# Computed density and volume per atom of crystals that contain tellurium

Calculations with PBE in VASP 6.6.1 gave density and volume per atom for 14 crystals that contain tellurium. The table collects the results. Mean atomic masses come from the chemical formula alone.

```
crystal                     density (g/cm³)  volume per atom (Å³)  mean atomic mass (u)
ScTeI4 (P-6m2)                          3.0                 63.26                113.36
Si3Sb2Te (Immm)                         3.4                 37.31                 75.90
Mg5Te2 (R3m)                            3.4                 26.12                 53.82
Al3Te (Cu3Au type)                      4.2                 20.86                 52.14
MgCd5Te6 (P-4m2)                        5.2                 35.94                112.66
SrTiTe3 (cubic perovskite)              5.4                 32.09                103.66
MgZn4Te (P-3m1)                         5.4                 21.04                 68.90
Be3Te4 (Im-3m)                          6.0                 21.42                 76.78
SnTe3 (P31m)                            6.0                 34.53                125.38
SiBi2Te5 (Cmcm)                         6.1                 36.63                135.51
HoAlTe3 (cubic perovskite)              6.3                 30.10                114.94
CdTe4 (I4/mmm)                          6.6                 31.53                124.56
Hf3Te (ReO3 type)                       7.4                 37.19                165.77
Hf4Te (P6/mmm)                          8.3                 33.76                168.31
```

At 8.3 g/cm³, Hf4Te has the highest density in the table. At the other end stands ScTeI4, with 3.0 g/cm³. Where the mean atomic mass is higher, the density is usually higher too. One exception is ScTeI4. Its mean atomic mass of 113.36 u exceeds the 68.90 u of MgZn4Te. Its density, 3.0 g/cm³, is nevertheless lower than the 5.4 g/cm³ of MgZn4Te. ScTeI4 is less dense than MgZn4Te despite its heavier atoms. The reason is the volume per atom. It is 63.26 Å³ for ScTeI4 and 21.04 Å³ for MgZn4Te. Density equals the mean atomic mass divided by this volume. The mean atomic mass hardly separates ScTeI4 (113.36 u) from HoAlTe3 (114.94 u). The density does, at 3.0 g/cm³ against 6.3 g/cm³.